**Ionisation energy, electron affinity and minimum direct gap of sheets that contain indium, calculated values**

The following table gives ionisation energy, electron affinity and minimum direct gap for 7 sheets that contain indium. The values were obtained from PBE0@PBE calculations performed with GPAW 26.7.0. All calculations start from geometries previously relaxed with PBE+D3(BJ).

| crystal | form | ionisation energy (eV) | electron affinity (eV) | minimum direct gap (eV) |
|---|---|---|---|---|
| In2SeS | single layer | 6.38 | 3.096 | 3.2 |
| Ga5In3Se8 | single layer | 6.62 | 3.432 | 3.2 |
| In3Se2S | single layer | 6.91 | 3.838 | 3.2 |
| InSe | single layer | 6.82 | 3.813 | 3.1 |
| InS | parallel, S over S | 7.04 | 4.064 | 3.0 |
| In8Te2Se5S | single layer | 6.66 | 3.731 | 2.9 |
| InTe | 2 layers | 5.61 | 3.558 | 2.1 |

A larger electron affinity is, for the most part, accompanied by a higher ionisation energy. The tendency does not hold for InTe compared with In2SeS. Although the electron affinity of InTe is larger, 3.558 eV as opposed to 3.096 eV, its ionisation energy of 5.61 eV is lower than the 6.38 eV of In2SeS. Among the crystals listed, InS has the largest electron affinity (4.064 eV) and In2SeS the smallest (3.096 eV).